**Density and lattice parameter a for a set of crystals of space group I-42m that contain selenium**

UPET calculations with PET-MAD-S 1.6 gave the density and lattice parameter a of the 8 crystals of space group I-42m that contain selenium in the table.

<table>
<tr><th>crystal</th><th>density (g/cm³)</th><th>a (Å)</th></tr>
<tr><td>Cu2HgSnSe4</td><td>6.4</td><td>5.88</td></tr>
<tr><td>Al4GeSb2Se</td><td>3.9</td><td>5.93</td></tr>
<tr><td>TiZnCu2Se4</td><td>5.3</td><td>5.60</td></tr>
<tr><td>GaInCu2Se4</td><td>5.6</td><td>5.70</td></tr>
<tr><td>CdCu2GeSe4</td><td>5.6</td><td>5.78</td></tr>
<tr><td>Ga4GeSb2Se</td><td>5.3</td><td>5.93</td></tr>
<tr><td>ZrHf2SnSe8</td><td>6.8</td><td>6.50</td></tr>
<tr><td>In4GeSb2Se</td><td>5.5</td><td>6.32</td></tr>
</table>

No pattern connecting lattice parameter a and density emerges from this table. The largest lattice parameter a belongs to ZrHf2SnSe8, at 6.50 Å, and the smallest lattice parameter a to TiZnCu2Se4, at 5.60 Å.